### Crystals that contain rubidium: shear modulus and elastic constant C33

Values of shear modulus and elastic constant C33 were computed with MACE-MPA-0 in MACE 0.3.16 for 12 crystals that contain rubidium. They are listed below.

| crystal | structure | shear modulus (GPa) | C33 (GPa) |
|---|---|---|---|
| CsRbICl | P4mm | 4 | 6.3 |
| Rb3I2Br | P-3m1 | 5 | 15.3 |
| Rb3K3Bi2 | P-6m2 | 3 | 21.2 |
| Rb2Li2Br2O | I4/mmm | 9 | 29.1 |
| Rb4ZnAsP | R3m | 5 | 32.0 |
| RbLiNb2O6 | R3 | 18 | 32.5 |
| RbBiTe2 | P6_3/mmc | 12 | 36.1 |
| RbScZnN2 | P-4m2 | 21 | 87.0 |
| RbInS2 | I4/mcm | 12 | 87.8 |
| RbScCuN2 | P-4m2 | 15 | 93.0 |
| RbLaRu2O6 | P4/mmm | 57 | 286.2 |
| RbLaHf2O6 | P4/mmm | 94 | 345.5 |

Crystals with a higher elastic constant C33 mostly also have a higher shear modulus. This does not hold for RbInS2 and RbLiNb2O6: RbInS2 has the higher elastic constant C33 of the two, 87.8 GPa compared with 32.5 GPa, while its shear modulus of 12 GPa is lower than the 18 GPa of RbLiNb2O6. RbScCuN2 and RbScZnN2 form another exception. Although RbScCuN2 has a higher elastic constant C33 than RbScZnN2 (93.0 GPa and 87.0 GPa), the shear modulus of RbScCuN2 (15 GPa) is lower than that of RbScZnN2 (21 GPa).